This table holds 13 crystals that contain niobium. The product of resistivity and mean free path and formation energy shown for each were calculated with PBE in VASP 6.6.1.

```
crystal            resistivity × mean free path (×10⁻¹⁶ Ω m²)  formation energy (eV/atom)
NbAlC2 (P3m1)                                           42.91                      -0.023
NbMo2 (Fmmm)                                             7.04                      -0.074
NbMo (Imma)                                              7.52                      -0.118
HfNb2N3 (I4/mmm)                                         7.37                      -1.281
NbAu3 (Fm-3m)                                           14.49                      -0.035
NbW4 (I4/mmm)                                           12.33                      -0.050
Nb3V (Fm-3m)                                             4.26                       0.044
NbW3 (Cu3Au type)                                        4.83                       0.484
NbC (rock salt)                                          7.20                      -0.618
Nb2VCN2 (P-3m1)                                          6.88                      -0.853
NbMo3 (Fm-3m)                                            7.16                      -0.089
NbAlN2 (P3m1)                                           16.75                      -0.886
NbPd3 (I4/mmm)                                          13.33                      -0.433
```

The product of resistivity and mean free path ranges from 4.26 ×10⁻¹⁶ Ω m² for Nb3V up to 42.91 ×10⁻¹⁶ Ω m² for NbAlC2. In this table, formation energy and product of resistivity and mean free path are not related in any clear way. Among the 3 crystals that contain carbon, the product of resistivity and mean free path averages 19.00 ×10⁻¹⁶ Ω m². The remaining crystals average 9.51 ×10⁻¹⁶ Ω m².